### Calculated band gaps of crystals that contain nitrogen

The calculations cover 8 crystals that contain nitrogen. They were run with G0W0@PBE in VASP. The table collects the resulting band gaps. The geometries come from an earlier relaxation with r2SCAN. The column for mean atomic mass comes from the chemical formula alone.

```
crystal	mean atomic mass (u)	band gap (eV)
AlN (rock salt)	20.49	6.35
ScAlBN3 (P3m1)	20.79	3.90
ScAlN2 (P4/mmm)	24.99	1.84
GaB2PN2 (P3m1)	25.06	1.86
Al3Ga2InN6 (P31m)	34.94	3.36
ZnInSiN3 (Cc)	41.72	2.65
CaTaNO2 (P4/mmm)	53.41	1.21
NbN (I4_1md)	53.46	0.61
```

Crystals with a larger band gap mostly have a lower mean atomic mass. This is a tendency, not a strict rule. One exception is Al3Ga2InN6 against ScAlN2. Al3Ga2InN6 has the larger band gap (3.36 eV against 1.84 eV). Yet its mean atomic mass is higher: 34.94 u against 24.99 u.

Among the crystals that contain aluminium, 4 in all, the mean band gap is 3.86 eV. Among the remaining ones it is 1.58 eV. The band gap is largest for AlN (6.35 eV). It is smallest for NbN (0.61 eV).